Scope: 13 films with (100) faces. Quantities: work function and mean nearest-neighbour distance. All were calculated with PBE in CP2K.

\begin{tabular}{lrrrr}
\hline
crystal & crystal structure & film & work function (eV) & mean nearest-neighbour distance (Å) \\
\hline
TiSi(100) & – & 10 Å, Si at the surface & 2.807 & 2.45 \\
MoSiO4(100) & Cmmm & 9.5 Å & 6.183 & 1.83 \\
NiPtGe2(100) & Pmn2\_1 & 5.4 Å & 4.635 & 2.41 \\
NiCuRu2(100) & – & 8 Å, Cu at the surface & 4.909 & 2.52 \\
Lu2InPd2(100) & P4/mbm & 7.5 Å & 3.205 & 2.83 \\
Ti2TaSi3(100) & – & 11 Å, Ta at the surface & 4.071 & 2.65 \\
Zr2HfTiSi4(100) & – & 7 Å, Hf at the surface & 3.618 & 2.53 \\
TaNbN(100) & P4/nmm & 7.8 Å & 3.625 & 2.13 \\
NiRuGe2(100) & P2\_1 & 9.5 Å & 4.502 & 2.44 \\
Pb6SeS5(100) & C2/m & 6.4 Å & 4.092 & 2.71 \\
Ti3Si2C(100) & – & 10 Å, C at the surface & 2.728 & 2.24 \\
TaMoN(100) & P4/nmm & 7.7 Å & 3.970 & 2.11 \\
PdSn2Pb2(100) & P2/c & 12.0 Å & 3.939 & 2.87 \\
\hline
\end{tabular}

The work function of MoSiO4(100) is the largest in the set (6.183 eV). The work function of Ti3Si2C(100) is the smallest (2.728 eV). No clear link between the work function and the mean nearest-neighbour distance appears in these results. Grouped by whether they contain titanium: mean work function is 3.306 eV for the 4 that do and 4.340 eV for those that do not.